Numerical experiment: formation energy, volume per atom and density of crystals of two elements

Recorded below are the formation energy, volume per atom and density of 10 crystals of two elements. Every value was calculated with PBEsol using the unnamed code.

| crystal | formation energy (eV/atom) | volume per atom (Å³) | density (g/cm³) |
|---|---|---|---|
| TaW (Cmmm) | -0.064 | 16.498 | 18.358 |
| PtRu3 (P-6m2) | 0.001 | 13.774 | 15.018 |
| HfMo (CsCl type) | 0.027 | 17.662 | 12.901 |
| Mn3Si (P6_3/mmc) | -0.263 | 10.925 | 7.330 |
| GaSn2 (P2) | 0.012 | 24.157 | 7.037 |
| YNi (Pnma) | -0.420 | 19.370 | 6.327 |
| Al6Ru (R-3) | -0.264 | 14.895 | 4.188 |
| AgC6 (P6/mmm) | 0.323 | 13.479 | 3.167 |
| Si3P4 (Fd-3m) | -0.053 | 16.878 | 2.925 |
| Na2H3 (R-3c) | 0.306 | 13.249 | 1.228 |

Whether the volume per atom is high or low tells little about the formation energy of these crystals. GaSn2 shows the largest volume per atom in the table (24.157 Å³), Mn3Si the smallest (10.925 Å³).